We start from a table of 7 crystals of space group P4/mmm. The columns give the bulk modulus, elastic constant C13 and Debye temperature, which were obtained from PBEsol calculations run in VASP.

| crystal | bulk modulus (GPa) | C13 (GPa) | elastic Debye temperature (K) |
|---|---|---|---|
| NaAgF2 | 62.3 | 44 | 241.8 |
| AlRu2Mo | 266.4 | 211 | 455.4 |
| RbHf2GaO6 | 154.8 | 46 | 466.3 |
| Mg3ZnO4 | 167.3 | 108 | 777.6 |
| Ta2PtW | 265.6 | 238 | 282.7 |
| TaRh2Ir | 315.2 | 216 | 455.3 |
| Ti2AlCu | 130.0 | 112 | 472.2 |

Now compare bulk modulus with elastic constant C13. On the whole, the crystals with a higher bulk modulus are also the ones whose elastic constant C13 is higher. An exception appears with AlRu2Mo and Ta2PtW. Although AlRu2Mo has the higher bulk modulus (266.4 GPa against 265.6 GPa), its elastic constant C13 of 211 GPa is lower than the 238 GPa of Ta2PtW.